## Density of states near the Fermi level and surface energy in films with (001) faces

Here we collect the density of states near the Fermi level and surface energy of 9 films with (001) faces. The values come from calculations with PBEsol, run in FLEUR.

| crystal | crystal structure | film | DOS within 0.2 eV of the Fermi level (states/eV per atom) | surface energy (J/m²) |
|---|---|---|---|---|
| CoO(001) | rock salt | 12.5 Å | 1.533 | 0.6 |
| Rh(001) | fcc | 9.5 Å | 1.492 | 2.8 |
| HfSi(001) | Pnma | 10.4 Å | 0.623 | 2.6 |
| Al5Co(001) | P2/m | 6.5 Å | 0.592 | 1.1 |
| Ba2RuO4(001) | I4/mmm | 20.0 Å | 0.573 | 0.4 |
| Ag(001) | fcc | 6.2 Å | 0.341 | 1.1 |
| Al2Cu(001) | P2/m | 19.7 Å | 0.339 | 1.1 |
| HfC(001) | rock salt | 20.7 Å | 0.118 | 2.0 |
| ScN(001) | rock salt | 13.4 Å | 0.017 | 1.3 |

The lowest density of states near the Fermi level belongs to ScN(001) (0.017 states/eV per atom). The highest belongs to CoO(001) (1.533 states/eV per atom). The surface energy and the density of states near the Fermi level show no clear relation in this table.